# The Young's modulus, electron mean free path at 300 K, product of resistivity and mean free path and lattice parameter a of crystals with the Heusler structure

This table holds calculated Young's modulus, electron mean free path at 300 K, product of resistivity and mean free path and lattice parameter a for 9 crystals with the Heusler structure. The method was PBEsol, run in the unnamed code.

| crystal | Young's modulus (GPa) | electron mean free path at 300 K (nm) | resistivity × mean free path (×10⁻¹⁶ Ω m²) | a (Å) |
|---|---|---|---|---|
| TiTaRu2 | 218.1 | 4.2 | 9.395 | 6.1902 |
| AlGaRu2 | 285.9 | 7.0 | 5.981 | 5.9646 |
| Al2CuIr | 139.7 | 8.9 | 8.457 | 5.9647 |
| ZrNbMo2 | 127.3 | 5.6 | 5.240 | 6.4847 |
| Ta2IrW | 305.3 | 3.7 | 9.161 | 6.3686 |
| Al2NiCu | 174.7 | 20.8 | 9.743 | 5.8049 |
| Ru2SiGe | 265.9 | 35.3 | 14.666 | 5.9099 |
| Al2CoRu | 298.4 | 21.0 | 9.777 | 5.8120 |
| AlGaNi2 | 165.1 | 13.4 | 7.152 | 5.7311 |

Where the lattice parameter a is larger, the electron mean free path at 300 K is mostly shorter. Ru2SiGe and AlGaNi2 break the tendency. With 5.9099 Å, the lattice parameter a of Ru2SiGe is larger than the 5.7311 Å of AlGaNi2. Its electron mean free path at 300 K, 35.3 nm, is longer than the 13.4 nm of AlGaNi2.